This table covers 7 crystals that contain oxygen. For each, it gives the reflectance at 589 nm and minimum direct gap. We calculated them with LAK in VASP.

```
crystal                    reflectance at 589 nm (%)  minimum direct gap (eV)
TeO2 (P4_12_12)                                   16                      3.6
SiO2 (P3_221)                                      4                      6.8
MgSiO3 (Cmcm)                                      7                      6.2
MgO (rock salt)                                    6                      5.9
W3MoO12 (I4mm)                                    24                      0.8
TiO2 (I4_1/amd)                                   20                      3.0
SrTiO3 (cubic perovskite)                         18                      2.8
```

The reflectance at 589 nm ranges from 4 % for SiO2 to 24 % for W3MoO12. The reflectance at 589 nm and the minimum direct gap tend to move in opposite directions. A higher reflectance at 589 nm usually goes with a smaller minimum direct gap. MgSiO3 and MgO go against this trend. MgSiO3 has the higher reflectance at 589 nm of the two, 7 % against 6 %. Yet its minimum direct gap is larger: 6.2 eV against 5.9 eV.